The table holds calculated basal-plane thermal expansion coefficient at 300 K, minimum optical phonon frequency and formation energy. It covers 11 crystals that contain cadmium. The method is PBEsol, and the program is VASP.

\begin{tabular}{lrrrr}
\hline
crystal & structure & basal-plane thermal expansion coefficient at 300 K (×10⁻⁶/K) & min. optical phonon at Γ (cm⁻¹) & formation energy (eV/atom) \\
\hline
K4CdBi2 & R-3m & 36.3 & 20.12 & -0.344 \\
K4CdAs2 & R-3m & 35.4 & 37.29 & -0.392 \\
K4CdP2 & R-3m & 34.3 & 52.40 & -0.331 \\
KCdBi & P4/nmm & 24.2 & 26.84 & -0.321 \\
KCdAs & P4/nmm & 22.0 & 63.58 & -0.413 \\
KCdP & P4/nmm & 21.3 & 90.51 & -0.354 \\
MgCdSe2 & R-3m & 18.5 & 69.16 & -0.847 \\
Hf2Cd & I4/mmm & 12.3 & 88.78 & -0.109 \\
BaCd2As2 & P-3m1 & 12.0 & 54.87 & -0.641 \\
CaCd2P2 & P-3m1 & 11.1 & 76.11 & -0.585 \\
CdHgO2 & R-3m & 9.7 & 84.57 & -0.734 \\
\hline
\end{tabular}

Crystals with a larger basal-plane thermal expansion coefficient at 300 K mostly have a lower minimum optical phonon frequency. Compare KCdP with BaCd2As2. The basal-plane thermal expansion coefficient at 300 K of KCdP, 21.3 ×10⁻⁶/K, is larger than the 12.0 ×10⁻⁶/K of BaCd2As2. The minimum optical phonon frequency of KCdP, 90.51 cm⁻¹, is higher than the 54.87 cm⁻¹ of BaCd2As2. This goes against the tendency. A further case runs against the tendency. For Hf2Cd, the basal-plane thermal expansion coefficient at 300 K is 12.3 ×10⁻⁶/K, and for CaCd2P2 it is 11.1 ×10⁻⁶/K. The minimum optical phonon frequency of Hf2Cd is higher, at 88.78 cm⁻¹ compared to 76.11 cm⁻¹ for CaCd2P2. For the 6 crystals that contain potassium, the basal-plane thermal expansion coefficient at 300 K averages 28.9 ×10⁻⁶/K. For all others it averages 12.7 ×10⁻⁶/K.